This memo reports the maximum atomic spin moment and gap between filled and empty levels of 13 point defects in crystals that contain titanium. All values were calculated with PBEsol+U using SIESTA. The geometries were taken from an earlier relaxation with PBE.

\begin{tabular}{lrrrr}
\hline
crystal & crystal structure & defect & max. spin moment of an atom (μB) & gap between filled and empty levels (eV) \\
\hline
TiZn2O4 & P4\_122 & Ti vacancy, cell of 27 atoms & 0.7 & 0.000 \\
Sr2TiO4 & Fmmm & Sr vacancy, −2\% biaxial strain in the (110) plane, cell of 34 atoms & 0.2 & 0.000 \\
NaSr2LaTi4O12 & P-42m & Ti vacancy, cell of 39 atoms & 0.4 & 0.000 \\
Sr3Ti2O7 & I4/mmm & Ti vacancy, cell of 23 atoms & 0.7 & 0.000 \\
BaSrTi2O6 & P4mm & P-doped, cell of 40 atoms & 0.6 & 0.000 \\
BaTi2PbO6 & Imm2 & 25\% Fe & 3.6 & 0.000 \\
ZrTiO4 & Pmn2\_1 & Al-doped, cell of 24 atoms & 0.2 & 0.047 \\
HfTiO4 & Pmma & Hf vacancy, cell of 23 atoms & 0.5 & 0.082 \\
PbTiO3 & P4mm & Bi-doped, cell of 30 atoms & 0.2 & 0.225 \\
ZrHf2TiO8 & I-42m & Hf vacancy, cell of 23 atoms & 0.6 & 0.299 \\
SrTi3Pb2O9 & P4mm & 16.7\% V & 0.9 & 0.334 \\
SrTiO3 & cubic perovskite & Ti-on-Sr antisite, cell of 40 atoms & 1.8 & 0.644 \\
TiO2 & I4\_1/amd & N-doped, cell of 30 atoms & 0.7 & 0.714 \\
\hline
\end{tabular}

Comparing gap between filled and empty levels with maximum atomic spin moment across the table does not reveal a consistent trend.